We calculated the effective electron mass, effective hole mass and band gap of 11 crystals of space group Pmm2 with PBE, using VASP 6.6.1, and collect the results in the table below. The mean atomic mass listed in the table is not a calculated quantity but follows directly from the chemical formula.

| crystal | electron mass (mₑ) | mean atomic mass (u) | hole mass (mₑ) | band gap (eV) |
|---|---|---|---|---|
| SrZr2SnO6 | 0.80 | 48.48 | 1.671 | 3.0 |
| ZrWO5 | 0.67 | 50.72 | 2.463 | 1.3 |
| BaTiH2S2 | 0.54 | 41.89 | 0.316 | 0.7 |
| CsYSO | 0.46 | 67.47 | 0.933 | 1.5 |
| YTlSeO | 0.45 | 97.06 | 0.552 | 0.5 |
| Zr2HfGeO8 | 0.36 | 46.80 | 1.389 | 1.0 |
| Zr3HfS8 | 0.19 | 59.05 | 0.396 | 0.9 |
| Mg2Zn2TeS3 | 0.19 | 50.39 | 0.594 | 1.1 |
| Al2SbAs | 0.14 | 62.66 | 0.290 | 0.6 |
| Al2In2SbAsP2 | 0.07 | 67.78 | 0.133 | 0.5 |
| Cd8Te6SeS | 0.05 | 110.99 | 0.217 | 0.5 |

The effective electron mass ranges from 0.05 mₑ for Cd8Te6SeS to 0.80 mₑ for SrZr2SnO6. The effective electron mass and the effective hole mass are positively correlated: where the effective electron mass is larger, the effective hole mass is usually larger too. This trend is not without exceptions. BaTiH2S2 has a larger effective electron mass than Zr2HfGeO8 (0.54 mₑ against 0.36 mₑ), yet its effective hole mass is smaller (0.316 mₑ against 1.389 mₑ). For the 5 crystals that contain oxygen, we obtain a mean effective electron mass of 0.55 mₑ, while the rest average 0.20 mₑ.

It should be kept in mind that such calculations do not establish whether every one of these crystals can be synthesised, and several exist only on paper.